**Calculated Young's modulus, density of states near the Fermi level and Debye temperature of crystals that contain molybdenum**

We calculated the Young's modulus, density of states near the Fermi level and Debye temperature of 12 crystals that contain molybdenum with PBEsol as implemented in the unnamed plane-wave code, and the values are collected in the table.

| crystal | Young's modulus (GPa) | DOS within 0.2 eV of the Fermi level (states/eV per atom) | elastic Debye temperature (K) |
|---|---|---|---|
| NaMoSO (R3m) | 142 | 0.40 | 458.56 |
| NbCu6Mo (P4/mmm) | 159 | 0.42 | 359.75 |
| TiCu2Mo (Pmmm) | 164 | 0.98 | 379.26 |
| Ti2MoGe2 (P4/mbm) | 232 | 0.39 | 470.62 |
| Ta3Mo5 (Im-3m) | 268 | 0.50 | 365.58 |
| AlCuMo (Imma) | 286 | 0.46 | 534.87 |
| TiMoN (I-4m2) | 311 | 0.55 | 588.93 |
| CuIrMo2 (Pmm2) | 314 | 0.68 | 414.11 |
| NbWMo2 (Heusler) | 314 | 0.49 | 414.75 |
| TiNb2MoN4 (P3m1) | 533 | 0.44 | 797.96 |
| TaMoN2 (Imm2) | 559 | 0.34 | 647.98 |
| TaW2MoC4 (Pmm2) | 589 | 0.36 | 628.27 |

Among these crystals, the Young's modulus reached its maximum of 589 GPa for TaW2MoC4 and its minimum of 142 GPa for NaMoSO. On the whole, the Young's modulus and the Debye temperature rose together: crystals whose Young's modulus was higher mostly also had a higher Debye temperature. For Ta3Mo5 and NaMoSO, the relation was reversed: Ta3Mo5 had the higher Young's modulus (268 GPa, compared with 142 GPa), yet its Debye temperature (365.58 K) was lower than that of NaMoSO (458.56 K). Averaged over the 3 crystals that contain tantalum, the Young's modulus was 472 GPa, whereas the average over the rest was 273 GPa.